# Data brief on crystals of the Cu3Au type: lattice parameter a and density of states near the Fermi level

For 8 crystals of the Cu3Au type, I give the lattice parameter a and density of states near the Fermi level below. These are calculated values, obtained with PBEsol as implemented in VASP 6.6.1. I took the mean atomic mass from the formula, not from the calculations.

```
crystal  a (Å)  DOS within 0.2 eV of the Fermi level (states/eV per atom)  mean atomic mass (u)
Ga3Rh    3.883                                                      0.565                    78
LaPt3    4.166                                                      0.608                   181
Ru3Sb    3.903                                                      1.684                   106
W3Mo     3.992                                                      1.212                   162
YSn3     4.645                                                      0.547                   111
GaAg3    4.031                                                      0.308                    98
NiMo3    3.831                                                      0.805                    87
La3Tl    4.969                                                      1.375                   155
```

I see a tendency for a larger lattice parameter a to go with a higher mean atomic mass. It is not without exceptions. Compare YSn3 with W3Mo: YSn3 has the larger lattice parameter a (4.645 Å versus 3.992 Å), but a mean atomic mass (111 u) that is lower than that of W3Mo (162 u). The tendency also fails for La3Tl and LaPt3. I get 4.969 Å and 4.166 Å for the lattice parameter a, so La3Tl has the larger lattice parameter a, but I get 155 u and 181 u for the mean atomic mass, so its mean atomic mass is lower. For lattice parameter a, the range runs from 3.831 Å for NiMo3 up to 4.969 Å for La3Tl.